The entries of the following table give the lattice parameter a and bulk modulus of 8 crystals of space group Fm-3m that contain oxygen, as computed with SevenNet-0 in SevenNet.

| crystal | a (Å) | bulk modulus (GPa) |
|---|---|---|
| CaV2O6 | 7.52 | 187.24 |
| SrHfRu2O6 | 7.86 | 195.49 |
| CaTa2O6 | 7.94 | 203.42 |
| CaNb2O6 | 7.99 | 187.38 |
| Sr2HfTiO6 | 8.08 | 168.57 |
| TiSnPb2O6 | 8.10 | 164.58 |
| BaSrNb2O6 | 8.25 | 169.45 |
| BaSrHf2O6 | 8.34 | 165.35 |

Of the crystals listed, CaTa2O6 has the highest bulk modulus (203.42 GPa), while the lowest bulk modulus belongs to TiSnPb2O6 (164.58 GPa). On the whole, the bulk modulus runs against the lattice parameter a, with crystals of larger lattice parameter a mostly showing a lower bulk modulus. Comparing CaTa2O6 with CaV2O6 shows a departure from the tendency: CaTa2O6 has the larger lattice parameter a (7.94 Å versus 7.52 Å) but the higher bulk modulus (203.42 GPa versus 187.24 GPa).